Density of states near the Fermi level and change in volume per atom of point defects in crystals that contain carbon

I ran PBEsol calculations in the unnamed code for 19 point defects in crystals that contain carbon. The table gives their density of states near the Fermi level and change in volume per atom.

```
crystal     crystal structure                                                            defect  DOS within 0.4 eV of the Fermi level (states/eV per atom)  change in volume (%)
Si4GeSn2C5                 Cm                                         B-doped, cell of 36 atoms                                                       0.03                 -2.24
Si7Ge4C                    Cm                                                          8.33% Ga                                                       0.13                 -0.14
Ge3C                      R3m                                                           8.33% P                                                       0.18                 -1.30
Y2CS                     R-3m                                        Si-doped, cell of 28 atoms                                                       0.21                  3.09
NbSi5C6                  P3m1                                         B-doped, cell of 48 atoms                                                       0.23                  0.90
Zr2CN                    Pmmm  S-doped, +3% biaxial strain in the (100) plane, cell of 32 atoms                                                       0.27                  1.29
Hf4TiC2N3                 R3m                                        Bi-doped, cell of 30 atoms                                                       0.28                  2.53
Ti3AlC2              P6_3/mmc                                        Zr-doped, cell of 48 atoms                                                       0.32                  1.10
TaSiC2                    R3m                                        Ga-doped, cell of 64 atoms                                                       0.33                  0.56
HfNbAlC                 P-3m1                                         N-doped, cell of 32 atoms                                                       0.34                 -0.81
Ti3MoCN3                 Amm2                                        Bi-doped, cell of 32 atoms                                                       0.34                  4.12
Ta2GaC               P6_3/mmc                                        Hg-doped, cell of 32 atoms                                                       0.36                  1.26
WSiC2                     R3m                                         B-doped, cell of 28 atoms                                                       0.36                 -2.37
TaNb2SiC4                P3m1                                         B-doped, cell of 32 atoms                                                       0.38                  0.71
TiVC2                  P4/mmm                                        Sc-doped, cell of 32 atoms                                                       0.39                  1.16
Ta2VC3                   Immm                                        Mo-doped, cell of 30 atoms                                                       0.43                 -0.45
TiV7Al4C4                  Pm                                                          7.14% Nb                                                       0.52                  1.52
TiVRuC                  P-3m1                                                            25% Ir                                                       0.69                  0.25
Ti3C2F                  P-4m2                                         N-doped, cell of 24 atoms                                                       0.71                 -1.57
```

Density of states near the Fermi level and change in volume per atom don't seem to be related here in any clear way.